We calculated the mean nearest-neighbour distance and density of states near the Fermi level of 12 crystals of space group Cm with PBEsol, using GPAW 26.7.0. The table collects the results.

<table>
<tr><th>crystal</th><th>mean nearest-neighbour distance (Å)</th><th>DOS within 0.2 eV of the Fermi level (states/eV per atom)</th></tr>
<tr><td>GeSnC3</td><td>1.8126</td><td>0.060</td></tr>
<tr><td>Si3Ge4Sn3</td><td>2.4725</td><td>0.074</td></tr>
<tr><td>W2MoSi3Ge3</td><td>2.6138</td><td>0.150</td></tr>
<tr><td>Pt3TeSe4S</td><td>2.4915</td><td>0.276</td></tr>
<tr><td>Ca2Si2Te3Se3</td><td>2.5928</td><td>0.301</td></tr>
<tr><td>Al5CuIr</td><td>2.5804</td><td>0.330</td></tr>
<tr><td>Al3AgSn</td><td>2.8087</td><td>0.395</td></tr>
<tr><td>GaGeSn2</td><td>2.7285</td><td>0.423</td></tr>
<tr><td>NbWAs2P2</td><td>2.5144</td><td>0.444</td></tr>
<tr><td>W2SiGe3</td><td>2.4684</td><td>0.511</td></tr>
<tr><td>Al5CoNi</td><td>2.5040</td><td>0.521</td></tr>
<tr><td>Co2CuAg</td><td>2.4695</td><td>0.900</td></tr>
</table>

The mean nearest-neighbour distance ranges from 1.8126 Å for GeSnC3 up to 2.8087 Å for Al3AgSn. Sorting by mean nearest-neighbour distance does not bring the density of states near the Fermi level into any clear order. Si3Ge4Sn3 and Co2CuAg have nearly the same mean nearest-neighbour distance, 2.4725 Å and 2.4695 Å, but clearly different densities of states near the Fermi level: 0.074 states/eV per atom against 0.900 states/eV per atom.